**The calculated density of states near the Fermi level and Fermi velocity of a set of crystals of space group P3m1**

Here are 10 crystals of space group P3m1, each with its density of states near the Fermi level and Fermi velocity as calculated using r2SCAN in VASP 6.6.1. The crystal structures had already been relaxed with PBE before these calculations were made.

| crystal | DOS within 0.2 eV of the Fermi level (states/eV per atom) | mean Fermi velocity (×10⁵ m/s) |
|---|---|---|
| TiMoC | 0.468 | 2.020 |
| HfMoCN | 0.366 | 3.543 |
| Co2AgIr | 0.730 | 3.718 |
| Nb2PC | 0.587 | 3.889 |
| Co2NCl | 0.663 | 1.957 |
| Tl2CO | 0.209 | 4.316 |
| TaWMo | 0.693 | 5.672 |
| NiCuIr | 0.781 | 3.888 |
| TiSnPbC | 0.561 | 2.848 |
| TiTaW | 1.136 | 3.134 |

- Plotting the Fermi velocity against the density of states near the Fermi level for these crystals would give a scatter with no clear trend.
- A mean density of states near the Fermi level of 0.438 states/eV per atom for the 5 crystals that contain carbon compares with 0.801 states/eV per atom for all the others.
- TiTaW has the highest density of states near the Fermi level in the table, 1.136 states/eV per atom, and Tl2CO the lowest density of states near the Fermi level, 0.209 states/eV per atom.